For this exercise we took 9 sheets that contain selenium and calculated their layer spacing, energy above the bulk and band gap with r2SCAN+D3(BJ)-ATM, using the unnamed code. The results are in the table.

| crystal | form | layer spacing (Å) | energy above the bulk (J/m²) | band gap (eV) |
|---|---|---|---|---|
| Bi2Sb2Te3Se3 | 3 layers | 10.180 | 0.258 | 0.584 |
| Sn4Se5S3 | 3 layers | 6.191 | 0.261 | 1.062 |
| MoSeS | 3 layers | 6.476 | 0.312 | 1.216 |
| WMoSe4 | 3 layers | 6.599 | 0.331 | 1.258 |
| NbMoSe4 | 2 layers | 6.417 | 0.384 | 0.000 |
| Sn4Se7S | 2 layers | 6.251 | 0.255 | 1.034 |
| Sn2SeS3 | 3 layers | 6.090 | 0.234 | 1.209 |
| TiSnSe2S2 | 2 layers | 6.070 | 0.271 | 0.000 |
| ZrHf2Se6 | 3 layers | 6.245 | 0.281 | 0.821 |

In this set of crystals, the band gap told us little about the layer spacing. We saw no clear pattern between them.